Using GPAW with local orbitals with PBEsol, the band gaps were calculated for 9 crystals that contain bismuth. The table below shows what came out. The atomic positions and cell shapes come from an earlier relaxation with PBE. The mean atomic mass in the table comes from the formula of each crystal, not from the calculations.

```
crystal	mean atomic mass (u)	band gap (eV)
NaLiBi2O6 (Cmmm)	54.4	0.00
BaNb2Bi2O11 (R-3m)	57.3	0.59
InBiF4 (P2_1)	66.6	3.04
InTlBi2F8 (Cm)	74.1	3.24
ScPb2BiO6 (Amm2)	76.4	0.00
TlBiF4 (P-42_1m)	81.6	3.61
InCu3AgBi (P-6m2)	103.7	0.00
BiSbTe3 (Cc)	142.7	0.22
InAgAu3Bi (P-6m2)	170.4	0.00
```

The band gap and the mean atomic mass show no clear connection in these results. On average, the band gap is 3.30 eV for the 3 crystals that contain fluorine and 0.14 eV for all the others.